### Results for crystals that contain germanium: band gaps

For 12 crystals that contain germanium we compute the band gaps with G0W0@PBEsol in VASP. The table gives the values. A relaxation with PBEsol precedes these calculations and fixes the structures. Unlike the other columns, the mean atomic mass results from the formula alone.

| crystal | mean atomic mass (u) | band gap (eV) |
|---|---|---|
| Sc2SiGeO7 (Cm) | 28 | 7.01 |
| SiGeN2O (P2_1) | 29 | 5.75 |
| TiGeO4 (I-4m2) | 31 | 4.41 |
| GeO2 (P3_221) | 35 | 5.97 |
| ZrSiGeSnO8 (Pm) | 37 | 3.73 |
| Si3Ge (P-4m2) | 39 | 0.83 |
| ZrHfGe2O8 (I-4) | 45 | 6.06 |
| SiGe (wurtzite) | 50 | 0.86 |
| BaGeO3 (Amm2) | 52 | 2.51 |
| SiGe2 (Imm2) | 58 | 0.92 |
| GeTe (rock salt) | 100 | 0.15 |
| HfNiGe (half-Heusler) | 103 | 1.10 |

The band gap and the mean atomic mass tend to run in opposite directions: where the band gap is larger, the mean atomic mass is usually lower. A comparison of ZrHfGe2O8 and TiGeO4 runs against this tendency. ZrHfGe2O8 has the larger band gap of the two (6.06 eV against 4.41 eV), while its mean atomic mass (45 u) is higher than that of TiGeO4 (31 u). The largest value of the band gap belongs to Sc2SiGeO7 (7.01 eV) and the smallest to GeTe (0.15 eV).